UPET calculations with PET-OMat-S give the mean nearest-neighbour distance, density and maximum zone-centre phonon frequency without LO shift of the 12 crystals of three elements listed here. Mean atomic masses are taken from the formulas rather than computed.

| crystal | structure | mean nearest-neighbour distance (Å) | density (g/cm³) | mean atomic mass (u) | max. phonon at Γ, no LO shift (cm⁻¹) |
|---|---|---|---|---|---|
| Ti2MnIr | P4/mmm | 2.6060 | 10.1 | 85.72 | 379 |
| Fe3PdB2 | Fmm2 | 2.2081 | 8.2 | 49.26 | 479 |
| Cu4OsN4 | P-43m | 1.9731 | 8.0 | 55.60 | 767 |
| GePbC2 | P3m1 | 2.0226 | 7.8 | 75.96 | 991 |
| AgPdSn8 | C222 | 2.8431 | 7.5 | 116.40 | 145 |
| AlCoNi | Cm | 2.4351 | 6.9 | 48.20 | 369 |
| Al2CuRu | Amm2 | 2.5652 | 6.7 | 54.64 | 382 |
| Ag2GeTe3 | Cmc2_1 | 2.6895 | 5.8 | 111.86 | 214 |
| B6Sb5N | P3m1 | 2.1163 | 5.7 | 57.31 | 916 |
| AlIn6Sb7 | Cm | 2.8222 | 5.2 | 112.02 | 281 |
| SiGe2Sn | R3m | 2.4872 | 4.7 | 73.01 | 365 |
| Ga5BP6 | P3m1 | 2.2724 | 3.9 | 45.44 | 707 |

A higher maximum zone-centre phonon frequency without LO shift tends to go with a smaller mean nearest-neighbour distance. Compared with SiGe2Sn, Ti2MnIr has a higher maximum zone-centre phonon frequency without LO shift, 379 cm⁻¹ against 365 cm⁻¹, but a larger mean nearest-neighbour distance, 2.6060 Å against 2.4872 Å.